# Computed density and volume per atom of crystals of space group I4_1/amd that contain germanium

For 6 crystals of space group I4_1/amd that contain germanium we calculated the density and volume per atom with PBE in the unnamed code, and the table collects the results. We didn't compute the mean atomic mass. It is set by the formula of each crystal.

| crystal | mean atomic mass (u) | density (g/cm³) | volume per atom (Å³) |
|---|---|---|---|
| GeSn2 | 103.35 | 5.3 | 32.3 |
| CaGeH4 | 19.46 | 2.8 | 11.5 |
| RbGe2 | 76.91 | 4.2 | 30.7 |
| Si2Ge | 42.93 | 3.3 | 21.3 |
| Ge2N | 53.09 | 6.1 | 14.3 |
| Ge2Sb | 89.01 | 6.4 | 23.0 |

The volume per atom spans from 11.5 Å³ for CaGeH4 up to 32.3 Å³ for GeSn2. As a rough pattern, crystals with a larger volume per atom also tend to have a higher mean atomic mass, though not every pair follows it. RbGe2 and Ge2Sb go against the trend. RbGe2 has the larger volume per atom of the two (30.7 Å³ versus 23.0 Å³), but its mean atomic mass of 76.91 u is lower than the 89.01 u we get for Ge2Sb.